The table below lists the surface energy and mean nearest-neighbour distance of 9 films that contain yttrium, calculated with LDA in the unnamed plane-wave code.

| crystal | crystal structure | film | surface energy (J/m²) | mean nearest-neighbour distance (Å) |
|---|---|---|---|---|
| YSc2In2N5(010) | Imm2 | 6.9 Å | 1.150 | 2.240 |
| Y4Te4SeS(100) | Imm2 | 6.7 Å | 0.753 | 2.775 |
| YIr2Si2(100) | I4/mmm | 10.0 Å | 2.452 | 2.475 |
| NaYAsBr(11-20) | R3m | 4.1 Å | 0.696 | 2.719 |
| YB6(111) | Pm-3m | 7.0 Å | 1.701 | 1.775 |
| La2YScO6(010) | Cm | 5.6 Å | 1.290 | 2.128 |
| YTaC2(10-10) | R-3m | 3.8 Å | 3.173 | 1.946 |
| YBiTeO2(100) | I4mm | 3.9 Å | 0.790 | 2.288 |
| YP(001) | rock salt | 8.4 Å | 0.941 | 2.741 |

Surface energy and mean nearest-neighbour distance tend to move in opposite directions here, with some exceptions. One exception: YIr2Si2(100) has the higher surface energy (2.452 J/m² against 1.150 J/m² for YSc2In2N5(010)), yet its mean nearest-neighbour distance (2.475 Å) is larger than that of YSc2In2N5(010) (2.240 Å). The highest surface energy in the table belongs to YTaC2(10-10) (3.173 J/m²), the lowest to NaYAsBr(11-20) (0.696 J/m²).